Crystals of space group I4mm compared by formation energy, Young's modulus and Debye temperature

The table below lists the formation energy, Young's modulus and Debye temperature of 7 crystals of space group I4mm. I calculated all values with PET-MAD-S 1.6 in UPET 0.3.1.

| crystal | formation energy (eV/atom) | Young's modulus (GPa) | elastic Debye temperature (K) |
|---|---|---|---|
| Cs2PtClF5 | −2.259 | 20.26 | 149 |
| Zn2InCd3Pt2 | −0.201 | 60.58 | 178 |
| AlGaInSb3 | −0.007 | 67.48 | 233 |
| AlGaInAs3 | −0.172 | 95.87 | 309 |
| AlGaInP3 | −0.197 | 115.24 | 399 |
| AlGaInN3 | −0.418 | 262.75 | 598 |
| HfTiNbN3 | −1.700 | 324.17 | 557 |

The highest Debye temperature in the table belongs to AlGaInN3, at 598 K, and the lowest to Cs2PtClF5, at 149 K. The Debye temperature and the Young's modulus largely move in step: the higher the one, the higher the other, as a rule. The tendency does not hold for AlGaInN3 compared with HfTiNbN3. Although the Debye temperature of AlGaInN3 is higher (598 K against 557 K), its Young's modulus, 262.75 GPa, is lower than the 324.17 GPa of HfTiNbN3.